I calculated the lattice parameter a and elastic constant C11 of 9 crystals with the rock-salt structure with PBEsol in the unnamed plane-wave code and list the results in the table below. Note on the mass column: these values follow from the formulas and were not computed.

| crystal | a (Å) | C11 (GPa) | mean atomic mass (u) |
|---|---|---|---|
| TaN | 4.3757 | 784 | 97.48 |
| TaP | 5.0129 | 479 | 105.96 |
| TaAs | 5.2053 | 402 | 127.94 |
| CeS | 5.6027 | 268 | 86.09 |
| YS | 5.4599 | 256 | 60.48 |
| LaS | 5.8057 | 221 | 85.48 |
| MnS | 4.9566 | 152 | 43.50 |
| PbS | 5.9018 | 149 | 119.63 |
| PbSe | 6.1016 | 138 | 143.09 |

Crystals with a higher elastic constant C11 tend to have a smaller lattice parameter a. Compare CeS and MnS. The elastic constant C11 of CeS is higher (268 GPa against 152 GPa), but its lattice parameter a is larger (5.6027 Å against 4.9566 Å), contrary to the tendency. The 3 crystals that contain tantalum have a mean elastic constant C11 of 555 GPa, against 197 GPa for the rest.